Films that contain oxygen: calculated electron affinity, band gap, mean nearest-neighbour distance and surface energy

The table lists the electron affinity, band gap, mean nearest-neighbour distance and surface energy of 17 films that contain oxygen, as calculated at the PBEsol level with VASP 6.6.1.

```
crystal,crystal structure,film,electron affinity (eV),band gap (eV),mean nearest-neighbour distance (Å),surface energy (J/m²)
CO2(0001),P3_221,6.1 Å,4.196,5.01,1.319,-0.7
SiO2(010),Cc,4.4 Å,2.870,5.44,1.634,0.6
CsCNO(001),Pnma,11.2 Å,1.248,4.46,1.662,0.1
GeO2(0001),P3_221,5.7 Å,6.059,2.09,1.700,1.7
BiVO4(001),I4_1/a,11.6 Å,5.067,2.13,1.822,0.4
La2SO6(001),C2/c,11.9 Å,0.962,3.95,1.848,0.8
MgAlGaO4(11-20),R3m,6.3 Å,3.607,2.57,1.855,0.9
Li2TaNbO6(010),Amm2,6.6 Å,3.873,3.97,1.868,0.2
ZrTiO4(100),Pmma,3.9 Å,4.266,2.87,1.896,0.7
LaCuO2(11-20),R-3m,7.6 Å,1.567,2.10,1.911,0.8
LiInO2(110),I4_1/amd,9.2 Å,3.863,1.62,2.005,1.5
Sr2TiSnO6(100),I4/m,5.6 Å,2.443,3.06,2.006,1.0
SnO2(110),I4_1/amd,7.1 Å,5.217,1.56,2.008,1.4
LaGaO3(001),Pnma,8.3 Å,3.357,2.67,2.023,1.2
Sr2HfSnO6(100),I4/m,8.5 Å,3.531,2.50,2.103,1.3
Gd2O3(0001),R-3c,5.0 Å,1.321,1.84,2.130,1.3
Bi2TeO2(101),I4/mmm,11.3 Å,3.384,0.57,2.407,0.5
```

Where the mean nearest-neighbour distance is larger, the band gap is mostly smaller. Sr2TiSnO6(100) goes against this: its mean nearest-neighbour distance is larger than that of GeO2(0001) (2.006 Å against 1.700 Å), yet its band gap is larger (3.06 eV against 2.09 eV). An exception is likewise recorded for ZrTiO4(100) relative to BiVO4(001). The larger mean nearest-neighbour distance belongs to ZrTiO4(100), at 1.896 Å against 1.822 Å, yet a band gap of 2.87 eV is obtained for ZrTiO4(100), which is larger than the 2.13 eV of BiVO4(001). The largest band gap in the table is found for SiO2(010) (5.44 eV), and the smallest for Bi2TeO2(101) (0.57 eV).